Crystals of space group C2/m: density of states near the Fermi level, volume per atom and formation energy

The table lists 13 crystals of space group C2/m together with their density of states near the Fermi level, volume per atom and formation energy, as calculated with PBEsol in VASP.

```
crystal	DOS within 0.2 eV of the Fermi level (states/eV per atom)	volume per atom (Å³)	formation energy (eV/atom)
In4Ag	0.4	23.345	0.02
La5SbN4	0.2	21.942	-1.28
Hf4CdPt	0.6	19.808	-0.40
W2As3	0.4	17.099	-0.12
Ta2Nb3P5	0.6	15.947	-0.63
Al5Cu3Ag2	0.2	14.959	-0.14
NiIr7	1.1	13.711	0.02
Ta4MoC5	0.3	10.831	-0.53
B2AsN	0.1	10.764	-0.13
ZrW3N4	0.5	10.560	-0.51
Co4Ni	1.1	10.359	0.01
Cr2Al2C3	0.5	10.245	0.10
CrWB8	0.1	7.911	-0.23
```

As far as this table goes, the formation energy and the volume per atom look unrelated.